The following 10 crystals that contain tantalum were calculated with PBE in FLEUR, and the table gives their band gaps. The mean atomic mass requires no calculation beyond the formula of each crystal.

```
crystal      structure  mean atomic mass (u)  band gap (eV)
Ta2NbGe6          C222                  99.0           0.00
TaNbN           P4/nmm                  96.0           0.00
HfTa4NbC2N4       P3m1                  89.6           0.00
Ta2NbC3           Immm                  81.8           0.00
La2TaNbN4        P-6m2                  76.0           0.00
TaInSn2O6       P4/mmm                  62.9           1.60
TaGaSn2O6       P4/mmm                  58.4           1.62
Ba2TaAlO6       P4/mmm                  57.9           0.96
TaAlSn2O6       P4/mmm                  54.1           1.30
Li5TaO5           C2/m                  26.9           3.82
```

A larger band gap mostly goes with a lower mean atomic mass in this set. A counterexample is TaInSn2O6 against Ba2TaAlO6: its band gap is larger (1.60 eV against 0.96 eV), but its mean atomic mass of 62.9 u is higher than the 57.9 u of Ba2TaAlO6. Another case: with band gap values of 1.62 eV for TaGaSn2O6 and 1.30 eV for TaAlSn2O6, TaGaSn2O6 has the larger band gap, while its mean atomic mass of 58.4 u is higher than the value of 54.1 u found for TaAlSn2O6. In the series TaAlSn2O6 1.30 eV, TaGaSn2O6 1.62 eV, TaInSn2O6 1.60 eV, where one element changes down its group, the band gap does not change monotonically. For the 5 crystals in the table that contain niobium, the band gap averages 0.00 eV. The remaining crystals average 1.86 eV.